Calculated formation energy, product of resistivity and mean free path and mean nearest-neighbour distance for crystals of three elements

For 12 crystals of three elements, we calculated the formation energy, product of resistivity and mean free path and mean nearest-neighbour distance with PBEsol, using the unnamed code, and collect the results here.

| crystal | structure | formation energy (eV/atom) | resistivity × mean free path (×10⁻¹⁶ Ω m²) | mean nearest-neighbour distance (Å) |
|---|---|---|---|---|
| AgRhIr2 | P3m1 | 0.15 | 5.89 | 2.68 |
| Al2PtMo | P4/mmm | -0.57 | 11.39 | 2.67 |
| BaRh2As2 | I4/mmm | -0.84 | 14.39 | 2.62 |
| MgScAu2 | Heusler | -0.76 | 9.27 | 2.86 |
| NbVMo2 | F-43m | -0.08 | 6.34 | 2.70 |
| TiTa2W | Heusler | -0.02 | 4.29 | 2.79 |
| TaWN2 | P3m1 | -0.49 | 9.42 | 1.96 |
| AlCoCu2 | P4mm | -0.15 | 11.63 | 2.42 |
| BaNiCu2 | R3m | -0.01 | 13.04 | 2.54 |
| YZnSn | P6_3/mmc | -0.60 | 16.83 | 2.82 |
| TiCu2Mo | Pmmm | 0.07 | 6.10 | 2.58 |
| TaWMo2 | P2/m | -0.09 | 9.15 | 2.73 |

In this set, the formation energy is highest for AgRhIr2 (0.15 eV/atom) and lowest for BaRh2As2 (-0.84 eV/atom). Across the table, product of resistivity and mean free path and formation energy mostly move in opposite directions, a larger product of resistivity and mean free path usually meaning a lower formation energy. BaNiCu2 runs against this trend: its product of resistivity and mean free path is larger than that of MgScAu2 (13.04 ×10⁻¹⁶ Ω m² against 9.27 ×10⁻¹⁶ Ω m²), yet its formation energy, at -0.01 eV/atom, is higher than the -0.76 eV/atom of MgScAu2. Another exception is TiCu2Mo. Compared with TiTa2W, it has a larger product of resistivity and mean free path, 6.10 ×10⁻¹⁶ Ω m² against 4.29 ×10⁻¹⁶ Ω m², yet a formation energy that is higher, 0.07 eV/atom against -0.02 eV/atom. For the 3 crystals that contain copper, the mean formation energy is -0.03 eV/atom, compared with -0.37 eV/atom for all other entries.